## Table of maximum gap near the Fermi level and maximum atomic spin moment for point defects in crystals that contain zinc

The table lists the maximum gap near the Fermi level and maximum atomic spin moment of 8 point defects in crystals that contain zinc, calculated with LDA in Quantum ESPRESSO.

```json
[
  {"crystal": "Mg3ZnO4", "crystal structure": "R-3m", "defect": "Zn vacancy, cell of 31 atoms", "max. gap near the Fermi level (eV)": 3.91, "max. spin moment of an atom (μB)": 0.21},
  {"crystal": "Mg7ZnO8", "crystal structure": "Cmmm", "defect": "N-doped, cell of 32 atoms", "max. gap near the Fermi level (eV)": 3.28, "max. spin moment of an atom (μB)": 0.32},
  {"crystal": "ScZnGaO4", "crystal structure": "R3m", "defect": "Ga vacancy, cell of 27 atoms", "max. gap near the Fermi level (eV)": 2.81, "max. spin moment of an atom (μB)": 0.27},
  {"crystal": "Zn2Al3GaO8", "crystal structure": "Cm", "defect": "Zn vacancy (site 2 of 2), cell of 27 atoms", "max. gap near the Fermi level (eV)": 2.73, "max. spin moment of an atom (μB)": 0.40},
  {"crystal": "Zn2GeSnO6", "crystal structure": "R3", "defect": "12.5% Li", "max. gap near the Fermi level (eV)": 2.21, "max. spin moment of an atom (μB)": 0.04},
  {"crystal": "MgZn3O4", "crystal structure": "Amm2", "defect": "N-doped, cell of 32 atoms", "max. gap near the Fermi level (eV)": 1.13, "max. spin moment of an atom (μB)": 0.34},
  {"crystal": "MgZnO2", "crystal structure": "P3m1", "defect": "Cu-doped, cell of 36 atoms", "max. gap near the Fermi level (eV)": 1.04, "max. spin moment of an atom (μB)": 0.58},
  {"crystal": "MgZn2O3", "crystal structure": "Cm", "defect": "Cu-doped, cell of 36 atoms", "max. gap near the Fermi level (eV)": 0.77, "max. spin moment of an atom (μB)": 0.55}
]
```

The maximum gap near the Fermi level mostly falls as the maximum atomic spin moment rises across the table. N-doped Mg7ZnO8 has a larger maximum atomic spin moment than Zn2GeSnO6 with 12.5% Li (0.32 μB against 0.04 μB). Its maximum gap near the Fermi level, at 3.28 eV, is nevertheless larger than the 2.21 eV of Zn2GeSnO6 with 12.5% Li. The maximum gap near the Fermi level ranges from 0.77 eV for Cu-doped MgZn2O3 to 3.91 eV for the Zn vacancy in Mg3ZnO4.